Table of Fermi velocity and mean nearest-neighbour distance for crystals of two elements

Below are 8 crystals of two elements with their Fermi velocity and mean nearest-neighbour distance. Each value was calculated in SIESTA with optB88-vdW.

\begin{tabular}{lrrr}
\hline
crystal & structure & mean Fermi velocity (×10⁵ m/s) & mean nearest-neighbour distance (Å) \\
\hline
YSe & rock salt & 8.26 & 2.8894 \\
ZrSe2 & fluorite & 2.95 & 2.8637 \\
Al3Ag & P-6m2 & 10.59 & 2.8393 \\
ZrSi & Cmmm & 4.39 & 2.7449 \\
TaSi2 & I4/mmm & 7.49 & 2.7150 \\
Al2Au & antifluorite & 11.04 & 2.6483 \\
MnNi & CsCl type & 3.56 & 2.5224 \\
IrO2 & fluorite & 4.66 & 2.1430 \\
\hline
\end{tabular}

The largest mean nearest-neighbour distance belongs to YSe (2.8894 Å). The smallest mean nearest-neighbour distance belongs to IrO2 (2.1430 Å). In this table, the mean nearest-neighbour distance says little about the Fermi velocity. YSe and ZrSe2 are close in mean nearest-neighbour distance, with 2.8894 Å and 2.8637 Å. Still, their values of Fermi velocity are far apart, 8.26 ×10⁵ m/s and 2.95 ×10⁵ m/s.